Computed values of the formation energy, volume per atom and density are given for 17 crystals of space group P3m1 that contain sulfur. We used r2SCAN+rVV10 within the unnamed code. The mean atomic mass is not a computed result. It follows directly from the chemical formula.

```
crystal	mean atomic mass (u)	formation energy (eV/atom)	volume per atom (Å³)	density (g/cm³)
W4Te3Se3S2	118	-0.46	21.694	9.053
Sn4Se7S	88	-0.46	25.943	5.652
Sn2PbSe2S	106	-0.53	26.605	6.602
Sn4SeS7	65	-0.58	23.515	4.580
In8Te2Se3S3	94	-0.61	29.664	5.272
Mo4Te3Se3S2	89	-0.62	21.675	6.816
Ga8Te2Se3S3	72	-0.62	24.760	4.804
Ga3InSe3S	74	-0.67	24.873	4.948
ZnPbS2	84	-0.69	25.686	5.442
Zn2Cd2SeS3	66	-0.86	22.858	4.819
Mg2ZnCd3Se5S	73	-0.98	26.033	4.668
Mg2Zn2Cd2Se5S	69	-0.99	25.002	4.600
Ti4Te3Se3S2	73	-1.07	23.806	5.088
NbSeS	68	-1.13	21.103	5.349
Ti2MoSe2S4	53	-1.21	19.578	4.503
Ti2MnSe2S4	49	-1.27	19.863	4.058
Zr4Te3Se3S2	87	-1.29	27.014	5.372
```

The density spans from 4.058 g/cm³ for Ti2MnSe2S4 to 9.053 g/cm³ for W4Te3Se3S2. In most cases, the crystals with a higher density also have a higher mean atomic mass. The trend does not hold for NbSeS and Mg2ZnCd3Se5S. NbSeS has a density of 5.349 g/cm³, which is higher than the 4.668 g/cm³ of Mg2ZnCd3Se5S. Its mean atomic mass of 68 u is still lower than the 73 u of Mg2ZnCd3Se5S. Of Mg2ZnCd3Se5S and NbSeS, Mg2ZnCd3Se5S has the heavier atoms, yet it is the less dense of the two. Its atoms take up more room, with a volume per atom of 26.033 Å³ against 21.103 Å³. Density is the mean atomic mass divided by the volume per atom. The larger volume per atom of Mg2ZnCd3Se5S therefore accounts for the difference. ZnPbS2 and In8Te2Se3S3 form one more exception. The higher density belongs to ZnPbS2 (5.442 g/cm³, compared with 5.272 g/cm³ for In8Te2Se3S3). The mean atomic mass of ZnPbS2, at 84 u, is lower than the 94 u found for In8Te2Se3S3. Density is mean atomic mass over volume per atom. For In8Te2Se3S3, the mean atomic mass is larger than for ZnPbS2, but the volume per atom is also larger, 29.664 Å³ against 25.686 Å³. The volume difference dominates. Hence In8Te2Se3S3 is the less dense crystal. For the 6 crystals that contain tellurium, the density averages 6.067 g/cm³. For the others, it averages 5.020 g/cm³.